Crystals that contain rhodium: maximum atomic spin moments

The table lists maximum atomic spin moments for 10 crystals that contain rhodium, calculated with RPBE in GPAW. All crystals were first relaxed with PBE, and the calculations were then performed on the relaxed structures. The mean atomic mass in the table comes from the formula of each crystal rather than from the calculations.

```
crystal,mean atomic mass (u),max. spin moment of an atom (μB)
CoRh2Ir (Pmm2),114.24,1.95
Co2RhIr (Pmm2),103.25,1.60
Co9RhIr2 (P-62m),84.81,1.82
CuRh (CsCl type),83.23,0.79
CoRh (WC type),80.92,1.97
CoRh (Imma),80.92,1.87
CoRh (Fd-3m),80.92,1.94
CoRh (R-3m),80.92,1.94
Co9Rh2Ir (P-62m),77.37,1.84
Co3Rh (P-6m2),69.93,1.85
```

Sorting the crystals by mean atomic mass does not bring any clear order into their maximum atomic spin moments.